# Table of maximum gap near the Fermi level and maximum atomic spin moment for point defects in crystals that contain oxygen

For 18 point defects in crystals that contain oxygen, the maximum gap near the Fermi level and maximum atomic spin moment were calculated with PBEsol+D3(BJ). The program used was SIESTA. The table below shows the results. All structures had first been relaxed with PBE. The properties were then calculated with another method.

```
crystal     crystal structure                                                                 defect  max. gap near the Fermi level (eV)  max. spin moment of an atom (μB)
SiO2                       C2                                              B-doped, cell of 24 atoms                                 5.6                               0.5
Al2O3                    C2/m                             Al vacancy (6-fold site), cell of 29 atoms                                 4.5                               0.5
NaCNO                     R3m                                            N vacancy, cell of 31 atoms                                 4.3                               0.6
Li4SiO4                   P-1                                              N-doped, cell of 36 atoms                                 3.4                               0.7
Mg5ZnO6                  C2/m                             Mg vacancy (site 2 of 3), cell of 35 atoms                                 3.4                               0.3
Si2SnO6                    C2                                             Al-doped, cell of 36 atoms                                 3.1                               0.1
Al2Ga2SiO8                 Cm                                             Zn-doped, cell of 26 atoms                                 2.9                               0.2
RbClO3                    R3m                                           Cl vacancy, cell of 34 atoms                                 2.7                               0.4
MgZnGe2O6                  R3                      Mg-on-Ge antisite (site 2 of 2), cell of 40 atoms                                 2.6                               0.2
SiGeN2O                    Cm  Ge vacancy, −1.5% biaxial strain in the (001) plane, cell of 34 atoms                                 2.6                               0.8
LaLuSO2                  P3m1   Sr-doped, +1.5% biaxial strain in the (0001) plane, cell of 35 atoms                                 2.6                               0.2
AlGaO3                   C2/m                                                                5.56% N                                 2.2                               0.5
Rb3AuO2                  R-3c                                           Rb vacancy, cell of 23 atoms                                 1.9                               0.1
MgZn3O4                    Pm                                           Mg vacancy, cell of 31 atoms                                 1.4                               0.3
Mg3Zn2CdO6                 Cm                             Zn vacancy (site 1 of 2), cell of 35 atoms                                 1.4                               0.4
MgZnO2                   P3m1                                                               11.1% Ag                                 1.2                               0.3
SnO2                 P4_2/mnm                                           Sn vacancy, cell of 23 atoms                                 0.7                               0.6
GeSnO4                   Cmmm                                              N-doped, cell of 24 atoms                                 0.4                               0.7
```

There is no clear trend linking the maximum gap near the Fermi level to the maximum atomic spin moment in this set of crystals. Among these crystals, the maximum gap near the Fermi level ranges from 0.4 eV for N-doped GeSnO4 to 5.6 eV for B-doped SiO2.